Each row of the table is one of 17 crystals that contain scandium. The columns give the density, formation energy, band gap and mean nearest-neighbour distance. These are results of PBEsol calculations in the unnamed code.

\begin{tabular}{lrrrrr}
\hline
crystal & structure & density (g/cm³) & formation energy (eV/atom) & band gap (eV) & mean nearest-neighbour distance (Å) \\
\hline
BaScAlB2O7 & R3 & 3.0 & -2.931 & 4.580 & 1.5799 \\
LuScSiGeO7 & P1 & 5.3 & -2.935 & 4.505 & 1.7644 \\
Sc2O3 & R-3c & 4.0 & -3.606 & 4.206 & 2.0561 \\
Sc3InO6 & R3 & 4.9 & -3.098 & 3.949 & 2.0630 \\
Lu2Sc2Ga2InN7 & Imm2 & 8.2 & -1.092 & 0.942 & 2.1924 \\
ScBiSeO2 & Cmcm & 7.3 & -1.957 & 0.931 & 2.3207 \\
ScCN & C2/m & 3.5 & -0.579 & 0.510 & 1.6208 \\
Y5Sc3In4N12 & I-4m2 & 6.4 & -1.171 & 0.402 & 2.2949 \\
SrSc2TiO6 & P4/mmm & 4.3 & -2.607 & 0.234 & 2.1163 \\
Y2Sc4As3Te3 & P-1 & 5.7 & -1.419 & 0.000 & 2.7668 \\
Sc2Al2GeC2 & R3m & 3.5 & 0.062 & 0.000 & 2.1836 \\
Sc2AlSi2 & Immm & 3.3 & -0.758 & 0.000 & 2.5633 \\
Sc3AlC & Pm-3m & 3.2 & -0.629 & 0.000 & 2.4187 \\
Sc2BC2 & I4/mmm & 3.6 & -0.625 & 0.000 & 1.7746 \\
SrScC4 & C2/m & 3.6 & -0.007 & 0.000 & 1.6788 \\
Sc3AlCu2 & P4/mmm & 4.6 & -0.342 & 0.000 & 2.7898 \\
CaMg4Sc & F-43m & 2.0 & -0.016 & 0.000 & 3.1427 \\
\hline
\end{tabular}

Compare the band gap with the formation energy. Where the band gap is larger, the formation energy tends to be lower. Compare ScCN with Y2Sc4As3Te3. ScCN has a band gap of 0.510 eV, Y2Sc4As3Te3 one of 0.000 eV. Still, ScCN has a higher formation energy, with -0.579 eV/atom against -1.419 eV/atom. Compare Lu2Sc2Ga2InN7 with SrSc2TiO6. The band gap is 0.942 eV for Lu2Sc2Ga2InN7 and 0.234 eV for SrSc2TiO6. Lu2Sc2Ga2InN7 thus has the larger band gap. Its formation energy is nevertheless higher, with -1.092 eV/atom versus -2.607 eV/atom. This is another exception. The band gaps here come from PBEsol. Such band gaps are usually smaller than measured ones.